**Crystals that contain selenium and their calculated shear modulus and phonon-limited hole mobility at 300 K**

The following table contains shear modulus and phonon-limited hole mobility at 300 K for 6 crystals that contain selenium. The values were calculated with VASP at the r2SCAN+D3(BJ) level. Mobilities combine HSE06 bands (VASP) with GGA electron–phonon couplings (Quantum ESPRESSO).

| crystal | shear modulus (GPa) | hole mobility at 300 K (cm²/(V s)) |
|---|---|---|
| Al2TeSe (R3m) | 17 | 109.0 |
| ZrSeS (P3m1) | 25 | 70.2 |
| InSe (R3m) | 15 | 126.1 |
| HfSe2 (CdI2 type) | 25 | 86.9 |
| AlSe (R3m) | 19 | 55.3 |
| In2TeSe (R3m) | 14 | 244.9 |

Where the phonon-limited hole mobility at 300 K is higher, the shear modulus is, as a rule, lower. This tendency is not followed by HfSe2 and AlSe. Although HfSe2 has the higher phonon-limited hole mobility at 300 K (86.9 cm²/(V s) against 55.3 cm²/(V s)), its shear modulus is higher (25 GPa against 19 GPa).